# Calculated electron affinity, mean nearest-neighbour distance and band gap of films with (110) faces

Below are the electron affinity, mean nearest-neighbour distance and band gap of 11 films with (110) faces. All values come from PBEsol calculations run in VASP.

| crystal | crystal structure | film | electron affinity (eV) | mean nearest-neighbour distance (Å) | band gap (eV) |
|---|---|---|---|---|---|
| GaAs(110) | zinc blende | 12.1 Å | 4.1 | 2.438 | 0.8 |
| TaBO4(110) | I4_1/amd | 4.4 Å | 5.0 | 1.586 | 2.9 |
| CsCl(110) | CsCl type | 8.6 Å | 1.0 | 3.490 | 4.4 |
| SnS2(110) | I-42d | 10.2 Å | 5.0 | 2.354 | 1.5 |
| LiCl(110) | – | 7 Å, Li at the surface | 1.6 | 2.365 | 5.2 |
| Mg2ZnSnO4(110) | I4mm | 6.5 Å | 2.7 | 2.016 | 1.8 |
| LiI(110) | rock salt | 6.3 Å | 2.2 | 2.869 | 3.2 |
| AgCl(110) | rock salt | 21.2 Å | 4.7 | 2.681 | 0.8 |
| ZnSiP2(110) | I-42d | 7.6 Å | 4.7 | 2.241 | 0.8 |
| Li2S(110) | antifluorite | 8.0 Å | 1.8 | 2.389 | 3.6 |
| CdS(110) | zinc blende | 10.4 Å | 4.4 | 2.484 | 1.5 |

As a rule of thumb for this table, the larger the electron affinity, the smaller the band gap, although the trend is not strict. The trend does not hold for TaBO4(110) and GaAs(110). The electron affinity is 5.0 eV for TaBO4(110) and 4.1 eV for GaAs(110), while the band gap is 2.9 eV for TaBO4(110), which is larger than the 0.8 eV of GaAs(110). On average, the electron affinity is 1.9 eV for the 3 crystals that contain lithium and 4.0 eV for all others.